Calculated values of minimum direct gaps follow for 7 crystals of space group C2. Method: PBE. Program: GPAW 26.7.0. The structures had been relaxed beforehand with PBEsol. The column of mean atomic mass needs no calculation, only the formula.

| crystal | mean atomic mass (u) | minimum direct gap (eV) |
|---|---|---|
| SiCO4 | 17.3 | 4.8 |
| TiGe2O6 | 32.1 | 4.3 |
| Sc4N3F3 | 27.9 | 2.2 |
| Hf2Se3S | 104.3 | 2.0 |
| CdSi2PbO7 | 44.3 | 1.7 |
| Bi4Te3Se3 | 145.6 | 0.6 |
| V2ZnCdS7 | 45.8 | 0.5 |

Crystals with a higher mean atomic mass mostly have a smaller minimum direct gap. TiGe2O6 goes against this. Its mean atomic mass is higher than that of Sc4N3F3 (32.1 u against 27.9 u), yet its minimum direct gap is larger (4.3 eV against 2.2 eV).